Sheets that contain oxygen compared by minimum direct gap and ionisation energy

Listed below are 16 sheets that contain oxygen together with their minimum direct gap and ionisation energy, as calculated in VASP at the r2SCAN+D3(BJ) level.

| crystal | form | minimum direct gap (eV) | ionisation energy (eV) |
|---|---|---|---|
| Mg2H2O3 | single layer | 3.394 | 3.99 |
| MgCdH4O4 | single layer | 3.300 | 4.41 |
| CdH2O2 | 2 layers | 2.619 | 4.55 |
| Tl2O | 3 layers | 1.063 | 4.92 |
| PbO | single layer | 3.268 | 5.00 |
| LiHO | 4 layers | 4.572 | 5.16 |
| AlHO2 | single layer | 5.004 | 5.86 |
| Ge3Sb2O9 | 2 layers | 4.213 | 5.88 |
| As2O3 | single layer | 4.846 | 6.29 |
| SbPO4 | single layer | 5.148 | 6.98 |
| SbAsO4 | single layer | 4.300 | 6.98 |
| Hg4TeSO8 | single layer | 2.781 | 7.26 |
| Bi2BrClO2 | 2 layers | 3.292 | 7.50 |
| Ge2CO2 | 5 layers | 2.024 | 7.74 |
| AsPO4 | single layer | 4.979 | 9.13 |
| V2O5 | 2 layers | 2.465 | 9.18 |

The minimum direct gap and the ionisation energy show no obvious connection across these crystals.